This page collects calculated density and volume per atom for 12 crystals that contain lead. The calculations were carried out in Quantum ESPRESSO at the PBEsol level. The mean atomic mass column is obtained from the formula alone, not from the calculations.

| crystal | density (g/cm³) | mean atomic mass (u) | volume per atom (Å³) |
|---|---|---|---|
| BaPbH6 (R-3m) | 5.574 | 43.82 | 13.05 |
| Si9Pb (Imm2) | 3.556 | 46.00 | 21.48 |
| BaZr2PbO6 (P4/mmm) | 7.168 | 62.30 | 14.43 |
| Zr2TiPb3O9 (Pm) | 7.963 | 66.39 | 13.84 |
| ZrTaPb2O6 (Fm-3m) | 9.470 | 78.26 | 13.72 |
| SnPb2SeS2 (Imm2) | 7.241 | 112.70 | 25.85 |
| SnPb6S7 (R-3) | 7.428 | 113.31 | 25.33 |
| GePb3Se4 (P4/mmm) | 7.837 | 126.26 | 26.75 |
| GePb3Se4 (Pm-3m) | 7.840 | 126.26 | 26.74 |
| Pb6TeSe2S3 (P4/mmm) | 8.038 | 135.41 | 27.97 |
| Pb4Se3S (P4/mmm) | 8.287 | 137.22 | 27.50 |
| K2PbBi3 (R-3m) | 7.237 | 152.06 | 34.89 |

Crystals with a larger volume per atom tend to have a higher mean atomic mass as well. This does not hold for every pair. Si9Pb has a larger volume per atom than ZrTaPb2O6 (21.48 Å³ against 13.72 Å³), but a lower mean atomic mass (46.00 u against 78.26 u). Among the listed crystals, the volume per atom is largest for K2PbBi3, at 34.89 Å³, and smallest for BaPbH6, at 13.05 Å³. A mean volume per atom of 14.00 Å³ is found for the 3 crystals that contain oxygen, compared with 25.51 Å³ for the rest.